Using GPAW 26.7.0 at the PBE0@PBE level, we have calculated the band gaps of 9 crystals of space group Cmmm, and the table below sets them side by side. The geometries entering these calculations come from a prior relaxation with PBEsol. Only the mean atomic mass stands apart from the calculated values, because it is determined by the formula.

```
crystal     mean atomic mass (u)  band gap (eV)
SiGeSn2O8                  38.84          4.017
GeSnO4                     42.56          3.507
TlAsI4                    131.15          1.530
HfSiO4                     45.10          4.506
Si3CO8                     18.69          4.892
TlBiI4                    153.49          2.095
Zr2HfPb3O9                 75.10          4.173
Hf3SnO8                    65.18          4.555
TlSbI4                    138.96          1.731
```

We can see a general tendency here: where the mean atomic mass is higher, the band gap is mostly smaller. Hf3SnO8 is one case that doesn't fit. Its mean atomic mass of 65.18 u is higher than the 38.84 u of SiGeSn2O8. Its band gap of 4.555 eV is larger than the 4.017 eV of SiGeSn2O8. Among the crystals, 6 contain oxygen. Their band gap averages 4.275 eV, and that of the others averages 1.785 eV. Consider TlAsI4 1.530 eV, TlSbI4 1.731 eV, TlBiI4 2.095 eV. Here one element moves down its group of the periodic table, and the band gap grows steadily from one member to the next. In the table, Si3CO8 has the largest band gap and TlAsI4 the smallest, with values of 4.892 eV and 1.530 eV respectively.